**Point defects in crystals that contain silver with their computed change in volume per atom and distance to the site's neighbours**

Listed are 10 point defects in crystals that contain silver together with their change in volume per atom and distance to the site's neighbours. The numbers come from calculations with GFN1-xTB, run in tblite 0.8.0.

| crystal | crystal structure | defect | change in volume (%) | mean distance to neighbours (Å) |
|---|---|---|---|---|
| Ag4Br3Cl | Pm-3m | Zn-doped, cell of 32 atoms | 0.17 | 2.93 |
| AgBr | wurtzite | Cl-doped, cell of 48 atoms | -0.53 | 2.64 |
| AgCl | R-3m | 25% S, −3% biaxial strain in the (111) plane | -4.53 | 2.74 |
| Ag | fcc | 12.5% Au | 0.63 | 3.00 |
| Ag2BrCl | R-3m | 12.5% Zn, −1.5% biaxial strain in the (0001) plane | 0.47 | 2.89 |
| Ag3Br2Cl | P-3m1 | Zn-doped, cell of 24 atoms | 0.43 | 2.90 |
| AgI | zinc blende | Na-doped, cell of 32 atoms | 0.66 | 2.95 |
| CuAgHgI4 | P222 | Sb-doped, cell of 28 atoms | 1.43 | 2.92 |
| ZnAg2I4 | Pmn2_1 | Hg-doped, cell of 28 atoms | 0.10 | 2.81 |
| Cu5AgI6 | Pm | 8.33% Te | -1.43 | 2.58 |

There is a general tendency for a larger change in volume per atom to go with a larger distance to the site's neighbours. Do not expect it to hold for every pair. Compare Ag2BrCl with 12.5% Zn with Zn-doped Ag4Br3Cl. The change in volume per atom is 0.47 % for Ag2BrCl with 12.5% Zn and 0.17 % for Zn-doped Ag4Br3Cl, so Ag2BrCl with 12.5% Zn has the larger change in volume per atom. Even so, its distance to the site's neighbours is smaller: 2.89 Å against 2.93 Å.